# Bulk modulus, mean nearest-neighbour distance and shear modulus for a set of crystals of space group Cc

For 9 crystals of space group Cc we calculated the bulk modulus, mean nearest-neighbour distance and shear modulus with PBE, using GPAW 26.7.0, and collected the results in the table below. No calculation went into the mean atomic mass. It is derived from the formula of each crystal.

| crystal | bulk modulus (GPa) | mean atomic mass (u) | mean nearest-neighbour distance (Å) | shear modulus (GPa) |
|---|---|---|---|---|
| Ga2Te3 | 20.2 | 104.45 | 2.636 | 14 |
| GaCuTeSe | 53.9 | 84.96 | 2.493 | 26 |
| BaSeS | 32.5 | 82.79 | 2.606 | 12 |
| ZnSnAsP | 59.4 | 72.50 | 2.460 | 35 |
| InCuSeS | 59.0 | 72.35 | 2.406 | 23 |
| AlGaSe3 | 27.6 | 66.72 | 2.396 | 19 |
| GaCuAsCl | 23.7 | 60.91 | 2.352 | 12 |
| LiPSe2 | 20.1 | 48.96 | 2.401 | 14 |
| Ga2S3 | 30.3 | 47.13 | 2.287 | 21 |

The largest mean nearest-neighbour distance here is that of Ga2Te3, 2.636 Å, and the smallest is that of Ga2S3, 2.287 Å. As a rule, the mean nearest-neighbour distance is larger where the mean atomic mass is higher. This is a tendency, not a strict law. GaCuTeSe and BaSeS go against this tendency. GaCuTeSe has the higher mean atomic mass of the two (84.96 u against 82.79 u), yet its mean nearest-neighbour distance (2.493 Å) is smaller than that of BaSeS (2.606 Å).